This memo covers 11 crystals of space group R3m. Their minimum direct gap, effective hole mass and effective electron mass come from PBEsol calculations run in SIESTA and are given in the table that follows.

```
crystal       minimum direct gap (eV)  hole mass (mₑ)  electron mass (mₑ)
Mg5Se2S3                        2.633           0.726                0.23
Mg2Cd3SeS4                      1.679           0.451                0.16
Zn4PbSe5                        1.163           0.438                0.85
Mg3Cd2Te2Se3                    0.640           0.322                0.13
Mg2ZnCd2Te5                     1.217           0.273                0.11
Al3In2AsP4                      1.779           0.262                0.34
Zn3CdSe4                        0.906           0.261                0.09
Ga5In2P7                        1.060           0.249                0.20
Ga3InP4                         1.045           0.226                0.12
Mg2Hg3SeS4                      0.485           0.198                0.07
Si9Ge                           1.357           0.197                0.26
```

The largest minimum direct gap in the table belongs to Mg5Se2S3, and the smallest minimum direct gap belongs to Mg2Hg3SeS4. The table shows a positive tendency between effective electron mass and minimum direct gap. A larger effective electron mass mostly comes with a larger minimum direct gap. A counterexample: Zn4PbSe5 (effective electron mass 0.85 mₑ, minimum direct gap 1.163 eV) and Mg5Se2S3 (effective electron mass 0.23 mₑ, minimum direct gap 2.633 eV). The effective electron mass of Zn4PbSe5 is larger, yet its minimum direct gap is smaller.